Computed values for crystals that contain caesium: band gaps

The table lists the band gaps of 16 crystals that contain caesium. The values were calculated with rSCAN in GPAW. Structure relaxation was done earlier, with PBEsol. The mean atomic mass is not a calculated result. It follows from the chemical formula.

```
crystal       structure  mean atomic mass (u)  band gap (eV)
CsNbF6              R-3                 42.48            6.1
Cs2HfCl6          Fm-3m                 73.00            4.6
Cs2AgBiBr6        Fm-3m                106.21            1.5
CsNaPb2Br6       P4/mmm                104.97            1.9
Cs2AgBiI4Br2     I4/mmm                125.01            1.1
CsAlO2            Fd-3m                 47.97            5.4
Cs2GeCl6          Fm-3m                 61.24            2.5
Cs2CdSeSO6          R3m                 53.20            3.9
Cs2BaSnI6          P4/m                128.33            1.7
Cs2InAgCl6        Fm-3m                 70.12            1.4
Cs2NaScCl6        Fm-3m                 54.65            4.4
CsRbScTlCl6       F-43m                 68.04            3.6
CsInSe2          I4/mcm                101.42            2.2
CsRbGeI3Br3          C2                101.27            0.0
CsGeBr3             R3m                 89.05            0.6
CsCuBr3          C222_1                 87.23            0.3
```

The smallest band gap is found for CsRbGeI3Br3, with 0.0 eV. The largest is found for CsNbF6, with 6.1 eV. The mean atomic mass and the band gap tend to move in opposite directions. A higher mean atomic mass usually goes with a smaller band gap. The tendency does not hold for Cs2BaSnI6 and CsRbGeI3Br3. The mean atomic mass of Cs2BaSnI6 is higher: 128.33 u against 101.27 u. But its band gap is larger: 1.7 eV against 0.0 eV. The comparison of Cs2AgBiBr6 with CsCuBr3 also runs against the tendency. The mean atomic mass of Cs2AgBiBr6 is 106.21 u, and that of CsCuBr3 is 87.23 u. The band gap of Cs2AgBiBr6, however, is larger, at 1.5 eV compared with 0.3 eV. Averaged over the 6 crystals that contain bromine, the band gap is 0.9 eV. Averaged over the others, it is 3.6 eV.

The calculations say nothing about whether every crystal here can be made. Some have so far been described only on paper.